Table of mean nearest-neighbour distance, density, degree of spin polarisation near the Fermi level and maximum atomic spin moment for crystals that contain lanthanum

Using VASP with PBE, I obtained mean nearest-neighbour distance, density, degree of spin polarisation near the Fermi level and maximum atomic spin moment for 14 crystals that contain lanthanum. These are listed in the table. The densities here are likely slightly too low, since PBE usually gives volumes slightly larger than measured.

\begin{tabular}{lrrrrr}
\hline
crystal & structure & mean nearest-neighbour distance (Å) & density (g/cm³) & degree of spin polarisation (\%) & max. spin moment of an atom (μB) \\
\hline
La2CuRuSb4 & P-4m2 & 2.9520 & 7.6 & 1.4 & 0.22 \\
LaYTi2O6 & Pm & 2.0596 & 5.3 & 97.9 & 0.69 \\
La3TiO6 & P3m1 & 2.2972 & 6.2 & 100.0 & 0.86 \\
La2CoCuSb4 & P-4m2 & 2.9183 & 7.4 & 36.4 & 1.01 \\
CaLaRu2O6 & Fm-3m & 2.1391 & 6.4 & 40.6 & 1.02 \\
NaLaRu2O6 & Fm-3m & 2.1239 & 6.3 & 5.6 & 1.10 \\
Ba2LaIrO6 & Fm-3m & 2.2364 & 7.2 & 83.8 & 1.15 \\
La2ZnMoO6 & R-3 & 2.1104 & 6.8 & 100.0 & 1.51 \\
La2FeMoSi2 & P-4m2 & 2.6989 & 6.3 & 23.2 & 2.12 \\
LaFe3Sn2 & P6/mmm & 2.7708 & 7.7 & 19.8 & 2.34 \\
LaGa2FePt & I-4m2 & 2.6676 & 9.1 & 30.7 & 2.48 \\
La3MnBr3 & Pm-3m & 3.0446 & 5.2 & 1.2 & 2.69 \\
La2TiMnO6 & P4/mmm & 2.1056 & 6.5 & 36.7 & 2.98 \\
LaMnCuGe2 & I-4m2 & 2.6545 & 7.1 & 30.5 & 3.33 \\
\hline
\end{tabular}

- A pair with similar degree of spin polarisation near the Fermi level but distinct mean nearest-neighbour distance is La2CoCuSb4 (36.4 %, 2.9183 Å) and La2TiMnO6 (36.7 %, 2.1056 Å).
- Crystals with a higher degree of spin polarisation near the Fermi level mostly have a smaller mean nearest-neighbour distance.
- La2CoCuSb4 and NaLaRu2O6 are an exception. La2CoCuSb4 has the higher degree of spin polarisation near the Fermi level (36.4 % against 5.6 %). Yet its mean nearest-neighbour distance is larger, at 2.9183 Å against 2.1239 Å.
- Averaged over the 7 crystals that contain oxygen, the degree of spin polarisation near the Fermi level is 66.4 %, against 20.5 % for the remaining ones.